The table lists density and volume per atom for 15 crystals that contain oxygen, calculated with PBE in VASP 6.6.1. Unlike the other columns, the mean atomic mass comes from the formula and was not calculated.

```
crystal             density (g/cm³)  mean atomic mass (u)  volume per atom (Å³)
SnO (rock salt)                6.71                    67                  16.7
Hf3NbO2 (P6/mmm)              12.18                   110                  15.0
Zn2SbO4 (I4/mmm)               5.63                    45                  13.3
NaTaO (P-6m2)                  6.23                    73                  19.5
TaAlO3 (P1)                    7.62                    51                  11.2
SnO2 (cubic Laves)             6.47                    50                  12.9
MnO (Pmmm)                     4.50                    35                  13.1
SnO3 (R-3m)                    6.15                    42                  11.2
Li4TaO (Cmmm)                  5.19                    37                  12.0
BaTiO3 (P4/mmm)                5.91                    47                  13.1
MnO (P6_3/mmc)                 5.29                    35                  11.1
BeSO (P4/mmm)                  2.27                    19                  13.9
Mg2O (P4_2/mnm)                2.52                    22                  14.2
TeO2 (P4_12_12)                5.63                    53                  15.7
Sr2AlO (P6mm)                  3.53                    55                  25.7
```

In most pairs, the crystal with the higher mean atomic mass also has the higher density. The tendency does not hold for Sr2AlO and SnO3. The mean atomic mass of Sr2AlO is higher, at 55 u against 42 u, but its density is lower: 3.53 g/cm³ against 6.15 g/cm³.

Although the atoms of Sr2AlO are heavier, it is the less dense of the two, because its volume per atom is 25.7 Å³ compared with 11.2 Å³ for SnO3. NaTaO and TaAlO3 also go against the tendency. The mean atomic mass of NaTaO is higher, at 73 u compared with 51 u for TaAlO3, but its density is lower, with 6.23 g/cm³ against 7.62 g/cm³. For NaTaO the volume per atom is 19.5 Å³, and for TaAlO3 it is 11.2 Å³. This is why NaTaO ends up less dense, even with the heavier atoms. Of all entries, Hf3NbO2 has the highest density (12.18 g/cm³) and BeSO the lowest density (2.27 g/cm³).